The table below lists the densities of states near the Fermi level of 7 crystals that contain lutetium, which I calculated with WC in Elk. These values rest on structures that had already been relaxed, using PBEsol rather than the present method. Unlike the other values, the mean atomic mass follows from the chemical formula and not from the calculations.

| crystal | structure | mean atomic mass (u) | DOS within 0.2 eV of the Fermi level (states/eV per atom) |
|---|---|---|---|
| LuIn3 | Cu3Au type | 129.86 | 0.42 |
| LuH2 | fluorite | 59.00 | 0.19 |
| LuAu2 | I4/mmm | 189.64 | 0.32 |
| LuNi2Si2 | I4/mmm | 69.71 | 0.59 |
| LuN | rock salt | 94.49 | 0.04 |
| LuGa3 | Cu3Au type | 96.03 | 0.38 |
| LuMg3 | Cu3Au type | 61.97 | 0.80 |

I can make out no clear relation between mean atomic mass and density of states near the Fermi level in this table. For LuN and LuGa3 the mean atomic mass is nearly the same, 94.49 u and 96.03 u, whereas the density of states near the Fermi level is clearly different, 0.04 states/eV per atom and 0.38 states/eV per atom. At one end of the range in density of states near the Fermi level stands LuMg3 with 0.80 states/eV per atom, at the other LuN with 0.04 states/eV per atom.